The table lists the maximum zone-centre phonon frequency without LO shift, minimum optical phonon frequency, mean nearest-neighbour distance and density of states near the Fermi level of 9 crystals that contain selenium. All values were calculated with PBEsol in VASP.

```json
[
  {"crystal": "ZnPb2TeSe2 (I4/mmm)", "max. phonon at Γ, no LO shift (cm⁻¹)": 156.0, "min. optical phonon at Γ (cm⁻¹)": -63.6, "mean nearest-neighbour distance (Å)": 2.805, "DOS within 0.2 eV of the Fermi level (states/eV per atom)": 0.107},
  {"crystal": "Al2SeO2 (I4/mmm)", "max. phonon at Γ, no LO shift (cm⁻¹)": 720.2, "min. optical phonon at Γ (cm⁻¹)": -87.6, "mean nearest-neighbour distance (Å)": 2.125, "DOS within 0.2 eV of the Fermi level (states/eV per atom)": 0.138},
  {"crystal": "TiSe (WC type)", "max. phonon at Γ, no LO shift (cm⁻¹)": 292.9, "min. optical phonon at Γ (cm⁻¹)": 272.4, "mean nearest-neighbour distance (Å)": 2.571, "DOS within 0.2 eV of the Fermi level (states/eV per atom)": 0.215},
  {"crystal": "RbIn3Se2 (P6/mmm)", "max. phonon at Γ, no LO shift (cm⁻¹)": 146.2, "min. optical phonon at Γ (cm⁻¹)": -51.1, "mean nearest-neighbour distance (Å)": 3.134, "DOS within 0.2 eV of the Fermi level (states/eV per atom)": 0.338},
  {"crystal": "AgAu3Se2 (R-3m)", "max. phonon at Γ, no LO shift (cm⁻¹)": 158.4, "min. optical phonon at Γ (cm⁻¹)": 45.1, "mean nearest-neighbour distance (Å)": 2.693, "DOS within 0.2 eV of the Fermi level (states/eV per atom)": 0.433},
  {"crystal": "TlPd5Se (P4/mmm)", "max. phonon at Γ, no LO shift (cm⁻¹)": 211.6, "min. optical phonon at Γ (cm⁻¹)": 85.6, "mean nearest-neighbour distance (Å)": 2.613, "DOS within 0.2 eV of the Fermi level (states/eV per atom)": 0.460},
  {"crystal": "In2TeSe (R-3m)", "max. phonon at Γ, no LO shift (cm⁻¹)": 123.0, "min. optical phonon at Γ (cm⁻¹)": 80.6, "mean nearest-neighbour distance (Å)": 2.962, "DOS within 0.2 eV of the Fermi level (states/eV per atom)": 0.470},
  {"crystal": "Hg3Te2Se (P-3m1)", "max. phonon at Γ, no LO shift (cm⁻¹)": 115.5, "min. optical phonon at Γ (cm⁻¹)": -36.0, "mean nearest-neighbour distance (Å)": 2.928, "DOS within 0.2 eV of the Fermi level (states/eV per atom)": 0.514},
  {"crystal": "Bi2TeSe (R-3m)", "max. phonon at Γ, no LO shift (cm⁻¹)": 128.9, "min. optical phonon at Γ (cm⁻¹)": 63.0, "mean nearest-neighbour distance (Å)": 3.074, "DOS within 0.2 eV of the Fermi level (states/eV per atom)": 0.523}
]
```

The maximum zone-centre phonon frequency without LO shift largely runs against the density of states near the Fermi level. Crystals with a higher density of states near the Fermi level mostly show a lower maximum zone-centre phonon frequency without LO shift. TiSe and ZnPb2TeSe2 go against this trend. The density of states near the Fermi level of TiSe is higher (0.215 states/eV per atom against 0.107 states/eV per atom). Yet its maximum zone-centre phonon frequency without LO shift is higher: 292.9 cm⁻¹ against 156.0 cm⁻¹. For density of states near the Fermi level, Bi2TeSe stands at the top with 0.523 states/eV per atom. ZnPb2TeSe2 stands at the bottom with 0.107 states/eV per atom. The table lists phonon frequencies. A negative value stands for an imaginary frequency. Such a mode shows that the structure is unstable in this form.